**The volume per atom and density of crystals of space group Fddd**

The table below lists the volume per atom and density of 12 crystals of space group Fddd, which I calculated with PBE in the unnamed plane-wave code.

\begin{tabular}{lrr}
\hline
crystal & volume per atom (Å³) & density (g/cm³) \\
\hline
B & 6.75 & 2.66 \\
LiH2 & 6.81 & 0.73 \\
TiC2 & 8.82 & 4.51 \\
Ni & 11.01 & 8.86 \\
Cr & 11.77 & 7.33 \\
TiSi2 & 14.16 & 4.06 \\
Ru2W & 14.89 & 14.35 \\
AlP2 & 15.67 & 3.14 \\
TiGe2 & 16.16 & 6.62 \\
Zr & 23.00 & 6.58 \\
As & 25.14 & 4.95 \\
Rb & 90.41 & 1.57 \\
\hline
\end{tabular}

I find the highest density for Ru2W, at 14.35 g/cm³, and the lowest for LiH2, at 0.73 g/cm³. I can make out no clear relation between volume per atom and density in this table.

In these notes the density is always mean atomic mass divided by volume per atom, in u over Å³, times 1.6605 for g/cm³. Down the group, the density does not change in one direction throughout: TiC2 4.51 g/cm³, TiSi2 4.06 g/cm³, TiGe2 6.62 g/cm³.